### Results for films that contain oxygen: ionisation energy, band gap and electron affinity

We ran HISS calculations in the unnamed code for 7 films that contain oxygen. The table gives the resulting ionisation energy, band gap and electron affinity for each of them. The atomic positions and cell shapes were relaxed with HSE06 first.

| crystal | crystal structure | film | ionisation energy (eV) | band gap (eV) | electron affinity (eV) |
|---|---|---|---|---|---|
| MgNiO3(0001) | R-3 | 4.5 Å | 6.3 | 4.0 | 2.290 |
| NiMoO4(110) | Cmcm | 4.7 Å | 9.2 | 4.0 | 5.257 |
| CaWO4(101) | I4_1/a | 14.2 Å | 8.0 | 6.7 | 1.266 |
| CaO2(010) | C2/c | 8.9 Å | 4.9 | 3.9 | 1.042 |
| GaBiO3(001) | Pcca | 9.9 Å | 5.6 | 3.4 | 2.172 |
| ZnSiO3(11-20) | R-3 | 9.5 Å | 8.9 | 5.8 | 3.161 |
| GeO2(101) | P4_12_12 | 12.3 Å | 10.4 | 6.1 | 4.288 |

On the whole, a higher ionisation energy tends to come with a larger electron affinity. An exception: CaWO4(101) has an ionisation energy of 8.0 eV and MgNiO3(0001) one of 6.3 eV, so the ionisation energy of CaWO4(101) is higher. Even so, the electron affinity of CaWO4(101) (1.266 eV) is smaller than that of MgNiO3(0001) (2.290 eV). The electron affinity is largest for NiMoO4(110) (5.257 eV) and smallest for CaO2(010) (1.042 eV).